This table holds the band gap and density of 9 crystals of three elements. The numbers come from PBE+D3(BJ) calculations run in the unnamed code. The mean atomic mass is taken from the formula. It is not a result of the calculations.

```
crystal           band gap (eV)  density (g/cm³)  mean atomic mass (u)
Al2Te2O (P-3m1)            0.00            5.462                  65.0
SrTiO3 (I4/mcm)            1.99            5.109                  36.7
BaTiO3 (Amm2)              2.25            5.971                  46.6
Sn5Se4S6 (P1)              0.89            5.120                  73.5
Sn8TeSe7 (Pm)              1.03            5.879                 101.9
KPt4S8 (P-3m1)             0.00            5.577                  82.8
Cs2Ga2Se5 (C2/c)           2.03            4.481                  88.9
In2CdO4 (spinel)           0.99            6.801                  58.0
HfHS2 (P-3m1)              0.00            6.728                  60.9
```

SrTiO3 and Sn5Se4S6 have almost the same density, 5.109 g/cm³ and 5.120 g/cm³. Their band gap differs clearly: 1.99 eV for SrTiO3, 0.89 eV for Sn5Se4S6. We find no clear link between density and band gap in this data. 3 crystals in the table contain sulfur. Their mean band gap is 0.30 eV. For the others, the mean is 1.38 eV.

Band gaps from PBE+D3(BJ) are usually smaller than measured ones.